The change in volume per atom, density of states near the Fermi level and substitution energy of 8 point defects in crystals that contain boron were calculated with PBEsol, using VASP, and are collected in the table.

| crystal | crystal structure | defect | change in volume (%) | DOS within 0.4 eV of the Fermi level (states/eV per atom) | substitution energy (eV) |
|---|---|---|---|---|---|
| ScCo3B2 | P6/mmm | Ta-doped, cell of 36 atoms | -0.6 | 0.6 | 0.69 |
| V3B2 | P4/mbm | Ti-doped, cell of 30 atoms | 0.9 | 0.4 | 0.28 |
| LaB6 | Pm-3m | Ba-doped, cell of 56 atoms | 0.9 | 0.1 | 0.85 |
| YB6 | Pm-3m | Lu-doped, cell of 56 atoms | 0.0 | 0.1 | 0.83 |
| InB2As2P | P3m1 | Si-doped, cell of 24 atoms | 4.4 | 0.2 | 0.50 |
| CrAlB3 | Cm | C-doped, cell of 30 atoms | -0.8 | 0.3 | 1.36 |
| Ni2B | I4/mcm | P-doped, cell of 24 atoms | 3.3 | 0.6 | -0.16 |
| MoB2 | R-3m | C-doped, cell of 24 atoms | -0.8 | 0.3 | 1.33 |

The change in volume per atom tends to fall as the substitution energy rises. The tendency does not hold for Ba-doped LaB6 and Ta-doped ScCo3B2. Although Ba-doped LaB6 has the higher substitution energy of the two (0.85 eV, 0.69 eV), its change in volume per atom of 0.9 % is larger than the -0.6 % of Ta-doped ScCo3B2. The substitution energy ranges from -0.16 eV for P-doped Ni2B to 1.36 eV for C-doped CrAlB3. We treat the defects as neutral. Their energies refer to exchange of atoms with the pure elements.